## Computed mean nearest-neighbour distance and lattice parameter c for selected crystals of space group R3 that contain iodine

We calculated the mean nearest-neighbour distance and lattice parameter c for 6 crystals of space group R3 that contain iodine with rev-vdW-DF2 in VASP. The results are given in the table. We obtained the mean atomic mass from the formula of each crystal, not from the calculations.

```
crystal    mean atomic mass (u)  mean nearest-neighbour distance (Å)    c (Å)
SnPbI6                      136                               2.9601  19.9408
NiSnI6                      117                               2.7578  19.8476
LiTaAuI6                    127                               2.7479  19.7806
TiMnI6                      108                               2.7707  19.6733
LiAgReI6                    118                               2.7898  19.5431
CrFeI3Br3                    91                               2.5873  18.8453
```

Of all entries, SnPbI6 had the largest lattice parameter c (19.9408 Å) and CrFeI3Br3 the smallest lattice parameter c (18.8453 Å). On the whole, the lattice parameter c was larger where the mean atomic mass was higher. Comparing LiTaAuI6 with NiSnI6 gave a counterexample. The mean atomic mass of LiTaAuI6, 127 u, was higher than that of NiSnI6, 117 u, whereas its lattice parameter c, 19.7806 Å, was smaller than the 19.8476 Å found for NiSnI6.